# Crystals of space group P-6m2 and their minimum direct gap and effective electron mass

Below are 8 crystals of space group P-6m2. The columns give their minimum direct gap and effective electron mass. These values come from LAK calculations in VASP 6.6.1. A separate relaxation with r2SCAN gave the crystal structures. The mean atomic mass does not come from the calculations. The formula fixes it.

\begin{tabular}{lrrr}
\hline
crystal & minimum direct gap (eV) & electron mass (mₑ) & mean atomic mass (u) \\
\hline
SiCO4 & 5.5 & 0.682 & 17.35 \\
SiGeO4 & 4.9 & 0.537 & 27.45 \\
SnSiO4 & 3.6 & 0.568 & 35.13 \\
GeSnO4 & 3.1 & 0.357 & 42.56 \\
HfSiO4 & 4.8 & 0.641 & 45.10 \\
AlGaIn2S6 & 1.2 & 0.201 & 51.87 \\
BaSrPt2O6 & 2.4 & 0.896 & 71.11 \\
Ba2TlPCl2 & 0.9 & 1.124 & 96.82 \\
\hline
\end{tabular}

Of all crystals here, SiCO4 has the largest minimum direct gap. Its value is 5.5 eV. The smallest minimum direct gap is that of Ba2TlPCl2, at 0.9 eV. The mean atomic mass mostly falls as the minimum direct gap grows. A few crystals may break this pattern.

HfSiO4 and SnSiO4 go against this tendency. HfSiO4 has the larger minimum direct gap, 4.8 eV against 3.6 eV. Yet its mean atomic mass is higher, 45.10 u against 35.13 u. The 4 crystals that contain silicon have a mean minimum direct gap of 4.7 eV. The remaining crystals average 1.9 eV.